### Gap between filled and empty levels and defect formation energy for a set of point defects in crystals that contain tellurium

This table gives calculated values of gap between filled and empty levels and defect formation energy for 7 point defects in crystals that contain tellurium. The calculations were done with PBE+D3(BJ) in GPAW.

| crystal | crystal structure | defect | gap between filled and empty levels (eV) | defect formation energy (eV) |
|---|---|---|---|---|
| Bi3Sb3Te8Se | Cm | Se-on-Te antisite (site 1 of 8), cell of 30 atoms | 0.07 | −0.2 |
| BiSb3Te5Se | R3m | Se-on-Te antisite (site 2 of 5), cell of 30 atoms | 0.05 | −0.1 |
| BiSb3Te5S | Cm | Te vacancy (site 2 of 5), cell of 29 atoms | 0.15 | 1.6 |
| BiSb3Te6 | R3m | Te vacancy (site 4 of 6), cell of 29 atoms | 0.14 | 1.6 |
| Ga4TeSe3 | P3m1 | H interstitial, cell of 33 atoms | 0.00 | 1.7 |
| Bi3SbTe5S | Cm | Bi vacancy (site 3 of 3), cell of 29 atoms | 0.00 | 2.3 |
| Mo4TeSe3S4 | P3m1 | Mo vacancy (site 3 of 4), cell of 35 atoms | 0.00 | 5.7 |

The mean gap between filled and empty levels is 0.03 eV for the 4 crystals that contain selenium, and 0.10 eV for those that do not. There is a tendency here: the higher the defect formation energy, the smaller the gap between filled and empty levels. It does not hold for every pair. Compared with the Se-on-Te antisite in Bi3Sb3Te8Se, the Te vacancy in BiSb3Te5S has the higher defect formation energy (1.6 eV against −0.2 eV), yet its gap between filled and empty levels of 0.15 eV is larger than the 0.07 eV of the Se-on-Te antisite in Bi3Sb3Te8Se.

Each defect is neutral, and its energy is given for atoms exchanged with the pure elements.